Below are 8 crystals that contain lithium with their effective hole mass and band gap, all computed at the LAK level using VASP 6.6.1. Geometries were relaxed with LDA before the runs reported here.

| crystal | hole mass (mₑ) | band gap (eV) |
|---|---|---|
| Li4Zn4As3P (P-43m) | 0.228 | 1.64 |
| Li7TaO6 (R3) | 1.201 | 5.28 |
| Li2NbBiO6 (R3) | 2.013 | 2.14 |
| Li7TaS6 (R3) | 0.529 | 1.84 |
| Li4Zn4AsP3 (P-43m) | 0.262 | 1.65 |
| Li7TaSe6 (R3) | 0.413 | 1.24 |
| Li2Bi2Se3S (Imm2) | 0.129 | 0.86 |
| CsLiPb2Cl6 (P4/mmm) | 0.198 | 2.10 |

Of all entries, Li2NbBiO6 has the largest effective hole mass, at 2.013 mₑ, and Li2Bi2Se3S the smallest, at 0.129 mₑ. As the effective hole mass rises, the band gap mostly rises too, though not in every case. Compare Li7TaSe6 and CsLiPb2Cl6: Li7TaSe6 has the larger effective hole mass, 0.413 mₑ against 0.198 mₑ, yet its band gap of 1.24 eV is smaller than the 2.10 eV found for CsLiPb2Cl6.